## Calculated density of states near the Fermi level and net spin moment per atom of films that contain selenium

The table gives calculated values for 7 films that contain selenium. It shows the density of states near the Fermi level and net spin moment per atom. We used LDA in CP2K 2026.2 for all of them. Before these calculations, the structures had been relaxed with a different method, PBEsol.

\begin{tabular}{lrrrr}
\hline
crystal & crystal structure & film & DOS within 0.2 eV of the Fermi level (states/eV per atom) & net moment per atom (μB) \\
\hline
MnZnSe2(10-10) & P-3m1 & 13.0 Å & 0.24 & 1.212 \\
Co3Se4(001) & C2/m & 10.6 Å & 0.93 & 0.000 \\
Cu3SeO2(101) & – & 8 Å, Se at the surface & 0.55 & 0.000 \\
MnCdSeS(11-20) & R3m & 5.7 Å & 0.35 & 1.031 \\
GaMo4Se8(001) & F-43m & 15.2 Å & 0.55 & 0.000 \\
KTiSe2(11-20) & R3m & 7.5 Å & 0.45 & 0.220 \\
V5Se2O8(100) & – & 11 Å, Se at the surface & 0.48 & 0.337 \\
\hline
\end{tabular}

In most cases, a larger net spin moment per atom goes with a lower density of states near the Fermi level. There may be exceptions. V5Se2O8(100) and KTiSe2(11-20) go against this trend. The net spin moment per atom of V5Se2O8(100) is larger (0.337 μB against 0.220 μB). But its density of states near the Fermi level is higher (0.48 states/eV per atom against 0.45 states/eV per atom). Of all the crystals, Co3Se4(001) has the highest density of states near the Fermi level (0.93 states/eV per atom). MnZnSe2(10-10) has the lowest density of states near the Fermi level (0.24 states/eV per atom).